## Band gap and effective hole mass of crystals of space group Cmcm that contain oxygen

Calculations with PBEsol in Quantum ESPRESSO provide the band gap and effective hole mass of the 8 crystals of space group Cmcm that contain oxygen compiled below. The mean atomic mass follows from the formula alone and was not calculated.

```
crystal,band gap (eV),hole mass (mₑ),mean atomic mass (u)
CsAgO,1.44,0.66,85.59
CrAg2O4,0.94,1.13,47.39
MgWO4,4.67,1.43,45.36
CdAl2O4,2.64,1.46,32.91
ZnAl2O4,3.49,1.41,26.19
MgTi2O5,2.82,1.05,25.00
MgCrO4,2.35,2.02,23.38
Li2CrO4,2.47,1.91,18.55
```

The band gap shows no systematic dependence on the mean atomic mass among these crystals. Among the entries, the largest band gap belongs to MgWO4, at 4.67 eV, and the smallest to CrAg2O4, at 0.94 eV.